### Table of band gaps, crystals that contain lithium

Calculations with revTPSS in VASP gave the band gaps shown here. The set covers 17 crystals that contain lithium. The crystal structures were relaxed beforehand with PBE. The mean atomic mass was not computed in these runs. It is set by the composition.

```
crystal              mean atomic mass (u)  band gap (eV)
Sr2Li2Mg2O5 (P-3m1)                  28.9           3.21
Li2HfWO6 (R3)                        47.2           3.11
Li4SeS (R-3m)                        23.1           3.06
Li2WSnO6 (R3)                        41.2           2.75
LiNbO3 (R-3c)                        29.6           2.56
Ba2Li2Mg2O5 (P-3m1)                  37.9           1.62
LiGaO2 (P4/mmm)                      27.2           0.92
LiGaS2 (R3m)                         35.2           0.91
Sr3Li4PbN4 (I-42m)                   46.2           0.64
Li2IrReO6 (R-3)                      48.8           0.19
Li9Ge4 (P6_3/mmc)                    27.2           0.00
NaLiAu2Te2 (P-3m1)                  113.2           0.00
LiPbN (P4_2/mmc)                     76.0           0.00
LiCu3Sn2 (P-3m1)                     72.5           0.00
SrLi2PbN2 (Fmmm)                     56.1           0.00
LiMgInNi (F-43m)                     51.2           0.00
NaLiHg2Te2 (P-3m1)                  114.4           0.00
```

In most cases, where the band gap is larger, the mean atomic mass is lower. Not all pairs follow the trend. Li2HfWO6 has a larger band gap than Li9Ge4 (3.11 eV vs. 0.00 eV). Its mean atomic mass is higher, though: 47.2 u vs. 27.2 u. Among the 7 crystals that contain oxygen, the mean band gap is 2.05 eV. Among the others it is 0.46 eV.

Whether each crystal can be made is not known from these calculations. Some are paper structures only.